We calculate the volume per atom, effective electron mass and bulk modulus of 13 crystals that contain sulfur with r2SCAN, using VASP, and collect the results in the table below.

| crystal | structure | volume per atom (Å³) | electron mass (mₑ) | bulk modulus (GPa) |
|---|---|---|---|---|
| Hf2SN2 | P-3m1 | 14.120 | 0.4 | 182.15 |
| PdPt3S4 | Fmmm | 18.720 | 0.8 | 135.12 |
| BeS | wurtzite | 14.491 | 0.4 | 97.03 |
| Sn2SO3 | R-3m | 16.551 | 0.3 | 84.86 |
| In4SeC2S | I-4 | 21.422 | 0.1 | 83.88 |
| Cu2HgSiS4 | I-42m | 19.204 | 0.2 | 81.00 |
| GaAgHg2S4 | I-42m | 23.770 | 0.1 | 62.86 |
| CdHgS2 | P-4m2 | 25.823 | 0.1 | 59.71 |
| Mg3Hg2S5 | I-4m2 | 23.948 | 0.2 | 59.66 |
| Cd4TeSeS2 | I-4 | 28.521 | 0.1 | 52.92 |
| Cd4Te2SeS | Pm | 31.065 | 0.1 | 46.43 |
| K2S | antifluorite | 33.888 | 0.4 | 20.15 |
| Cs2AlGaS4 | C2 | 31.363 | 0.4 | 16.98 |

You can see a tendency for the bulk modulus to be lower where the volume per atom is larger. The tendency breaks for PdPt3S4 and BeS. With 18.720 Å³ against 14.491 Å³, the volume per atom of PdPt3S4 is larger, yet its bulk modulus (135.12 GPa) is higher than that of BeS (97.03 GPa).